Here you find 15 films that contain nitrogen with their surface energy, density of states near the Fermi level and work function, each calculated with PBE in VASP 6.6.1.

| crystal | crystal structure | film | surface energy (J/m²) | DOS within 0.2 eV of the Fermi level (states/eV per atom) | work function (eV) |
|---|---|---|---|---|---|
| CoN(110) | zinc blende | 9.0 Å | 1.1 | 0.63 | 5.06 |
| RuMoN2(100) | Pnnm | 7.4 Å | 1.0 | 0.55 | 4.72 |
| TaN(11-20) | WC type | 7.3 Å | 3.1 | 0.55 | 4.42 |
| ZrHfNbN3(100) | P2_1/m | 16.7 Å | 2.4 | 0.40 | 4.22 |
| Ti4C3N(11-20) | R-3m | 7.6 Å | 3.4 | 0.33 | 3.87 |
| WMo3N2(010) | Imm2 | 4.2 Å | 1.9 | 0.84 | 3.80 |
| Ti2CrN3(10-10) | P-3m1 | 5.2 Å | 2.4 | 0.45 | 3.72 |
| Zr2Ti3N5(100) | C2/m | 4.5 Å | 2.6 | 0.49 | 3.71 |
| ScV2BrN2(11-20) | P-6m2 | 9.4 Å | 0.5 | 0.68 | 3.59 |
| Ta3Mo3N4(110) | P4mm | 4.3 Å | 1.9 | 0.90 | 3.51 |
| ZrHfN2(010) | C2/m | 8.1 Å | 2.7 | 0.58 | 3.35 |
| Ti2N(100) | rutile | 12.4 Å | 2.8 | 0.89 | 3.28 |
| Hf3TiC2N2(110) | P4mm | 4.5 Å | 1.6 | 0.35 | 2.68 |
| TiN(001) | rock salt | 4.2 Å | 1.3 | 0.57 | 2.64 |
| ScHf4N5(001) | I4/m | 9.0 Å | 1.5 | 0.30 | 2.07 |

In this table the density of states near the Fermi level does not follow the surface energy in any clear way.